For 9 crystals of space group F-43m we have calculated the band gaps with PBEsol, using GPAW 26.7.0, and the results are collected in the following table. We should add that the mean atomic mass does not come from the calculations, since it is fixed by the chemical formula alone.

```
crystal    mean atomic mass (u)  band gap (eV)
LuNbMo4                   108.6           0.00
MgZnAgSn                   79.1           0.00
LiMgAgSn                   64.5           0.00
MgZrInRu                   82.9           0.00
ScBSF4                     23.4           1.92
BaLaPbPO6                  61.0           2.78
TiCO4                      20.6           3.50
TiGeO4                     30.7           4.35
MgZnAl4O8                  23.3           4.37
```

In most cases, a crystal with a larger band gap has a lower mean atomic mass, though this should be read as a tendency rather than a strict rule. BaLaPbPO6 is one case that doesn't fit. Its band gap of 2.78 eV is larger than the 1.92 eV of ScBSF4. Its mean atomic mass of 61.0 u is higher than the 23.4 u of ScBSF4. Among the crystals, 4 contain oxygen. Their band gap averages 3.75 eV, and that of the others averages 0.38 eV. Calculations of this kind do not tell us whether all of these crystals can actually be made, and some of them exist only on paper.